**Debye temperature, mean nearest-neighbour distance, Young's modulus and bulk modulus of crystals that contain lithium**

This table lists the Debye temperature, mean nearest-neighbour distance, Young's modulus and bulk modulus of 15 crystals that contain lithium. All values were calculated with PBEsol in Quantum ESPRESSO.

```
crystal,structure,elastic Debye temperature (K),mean nearest-neighbour distance (Å),Young's modulus (GPa),bulk modulus (GPa)
LiI,zinc blende,123.1,2.7410,13,16.1
LiNiO2,P4/mmm,734.2,1.8957,257,191.7
LiC,Immm,679.8,1.7185,73,44.2
CsLi3F4,Pm-3m,317.2,2.5422,44,37.2
Li2MoO4,spinel,471.5,1.8739,97,71.4
K2Li2SeS,Imma,309.6,2.7574,44,28.1
LiTlC,half-Heusler,346.4,2.3903,138,81.9
LiSbTe2,R-3m,212.2,2.9929,54,35.2
Li2Al2SiGe,P-4m2,558.5,2.5576,123,62.8
Li2CuGe,F-43m,437.8,2.5474,115,67.5
LiIn2Pd,Heusler,255.8,2.8171,86,83.4
LiPt2,cubic Laves,321.4,2.7439,208,156.3
NaLi2F3,Immm,562.0,2.0198,88,60.7
LiZn2,P6/mmm,340.3,2.5390,84,60.0
LiPt3,Cu3Au type,328.4,2.7029,259,215.4
```

As a rule, the mean nearest-neighbour distance is smaller where the Debye temperature is higher. This is a tendency, not a strict law. Li2Al2SiGe and LiTlC are an example where the tendency fails: the Debye temperature of Li2Al2SiGe is higher (558.5 K against 346.4 K), and still its mean nearest-neighbour distance, 2.5576 Å, is larger than the 2.3903 Å found for LiTlC.